# Net spin moments per atom of crystals that contain oxygen

Calculated net spin moments per atom of 8 crystals that contain oxygen (HLE17, VASP 6.6.1). Geometries come from a prior relaxation with r2SCAN. The mean atomic mass column comes from the formula alone.

```
crystal             mean atomic mass (u)  net moment per atom (μB)
Ta2CuO6 (P-42_1m)                  57.94                      0.11
Ta2CuO6 (P4_2/mnm)                 57.94                      0.11
Ta2CuO6 (Cmmm)                     57.94                      0.11
Fe2O3 (R-3c)                       31.94                      2.00
VO2 (I4_1/amd)                     27.65                      0.33
TiV3O8 (C222)                      27.39                      0.25
TiVO4 (I-4m2)                      27.13                      0.17
Ti3VO8 (C222)                      26.88                      0.08
```

The net spin moment per atom is largest for Fe2O3 (2.00 μB) and smallest for Ti3VO8 (0.08 μB). No clear link between net spin moment per atom and mean atomic mass appears in these data.